### Lattice parameter c, mean nearest-neighbour distance and minimum direct gap across a set of crystals of space group Cmmm that contain oxygen

None of the values in this table are measured. The lattice parameter c, mean nearest-neighbour distance and minimum direct gap of these 6 crystals of space group Cmmm that contain oxygen come from LDA+U calculations carried out in SIESTA 5.4.2. The mean atomic mass in the table is not a calculated result. It follows directly from the chemical formula.

| crystal | c (Å) | mean nearest-neighbour distance (Å) | mean atomic mass (u) | minimum direct gap (eV) |
|---|---|---|---|---|
| TiGeO4 | 2.9166 | 1.914 | 30.75 | 1.29 |
| SnSiO4 | 2.9663 | 1.830 | 35.13 | 1.98 |
| Ca3Ti2SnO9 | 3.9007 | 2.052 | 31.91 | 3.10 |
| Sr3Ti2SnO9 | 3.9476 | 2.098 | 41.42 | 2.95 |
| Ba3Ti2SnO9 | 4.0242 | 2.143 | 51.36 | 2.78 |
| Ba3ZrSn2O9 | 4.1398 | 2.225 | 58.98 | 2.37 |

The lattice parameter c runs from 2.9166 Å for TiGeO4 up to 4.1398 Å for Ba3ZrSn2O9. As a rule, the crystals with a higher mean atomic mass also have a larger lattice parameter c, though the rule is not strict. The tendency does not hold everywhere. Take SnSiO4 and Ca3Ti2SnO9: SnSiO4 has the higher mean atomic mass, 35.13 u against 31.91 u, but its lattice parameter c of 2.9663 Å is smaller than the 3.9007 Å of Ca3Ti2SnO9. Going down a group changes one element at a time in Ca3Ti2SnO9 3.9007 Å, Sr3Ti2SnO9 3.9476 Å, Ba3Ti2SnO9 4.0242 Å, and the lattice parameter c increases at every step.